Each of the 7 crystals that contain indium in the table has been treated with LDA in CP2K 2026.2, and the effective electron mass and band gap given there are the results of these calculations. Relaxation of the crystal structures had been carried out with r2SCAN before the present calculations.

```
crystal            electron mass (mₑ)  band gap (eV)
MgAlInO4 (R3m)                   0.30          2.503
Sc2InN3 (Immm)                   0.41          1.024
AlGa2In2P5 (R3m)                 0.08          0.574
GaInP2 (P-4m2)                   0.06          0.672
ScGaIn2N4 (Pm)                   0.16          0.971
Y2InCu3O6 (C2/m)                 0.72          1.795
ScGa2In3N6 (C2/m)                0.14          1.000
```

The effective electron mass ranges from 0.06 mₑ for GaInP2 to 0.72 mₑ for Y2InCu3O6. Broadly speaking, effective electron mass and band gap move together: the crystals whose effective electron mass is larger mostly show a larger band gap. A comparison of Sc2InN3 with MgAlInO4 runs the other way. With 0.41 mₑ against 0.30 mₑ, the effective electron mass of Sc2InN3 is larger, while its band gap, 1.024 eV against 2.503 eV, is smaller. Of the crystals listed, 4 contain gallium. Their mean effective electron mass is 0.11 mₑ, against 0.48 mₑ for the remainder.